**Shear modulus, bulk modulus and mean nearest-neighbour distance of crystals that contain arsenic**

This table gathers calculated values of shear modulus, bulk modulus and mean nearest-neighbour distance for 14 crystals that contain arsenic. The calculations used PET-MAD-S 1.6 and were run in UPET 0.3.1.

```
crystal,structure,shear modulus (GPa),bulk modulus (GPa),mean nearest-neighbour distance (Å)
Sr2Ag2BiAs,P-6m2,27,45.05,2.95
Al2In4Sb3As3,Cm,25,51.13,2.61
Al6InSb5As2,Imm2,29,53.72,2.61
AlGa2InSb3As,Pm,27,49.33,2.60
ScIrAs,P-62m,65,155.13,2.60
In2AsP,P3m1,28,60.51,2.59
WSbAs3,R-3c,30,90.50,2.56
TaNbMo2As4,Pm,71,139.85,2.55
Ga6In2BiAs6P,Imm2,34,58.80,2.48
AlGa4As5,R3m,40,64.30,2.46
Al2AsP,Ima2,43,72.70,2.40
AlGa4InAs2P4,Cm,43,71.21,2.39
Ga5In3As4N4,P3m1,35,88.28,2.20
Cs3BiAs2F18,P-3,8,15.58,1.99
```

As a general tendency, the bulk modulus is higher in crystals whose shear modulus is higher. For AlGa4As5 and WSbAs3 the pattern is reversed: AlGa4As5 leads in shear modulus (40 GPa against 30 GPa), yet its bulk modulus is lower (64.30 GPa against 90.50 GPa). The 3 crystals that contain bismuth have a mean shear modulus of 23 GPa, compared with 40 GPa for the rest. TaNbMo2As4 shows the highest shear modulus in the table, at 71 GPa, while Cs3BiAs2F18 shows the lowest, at 8 GPa.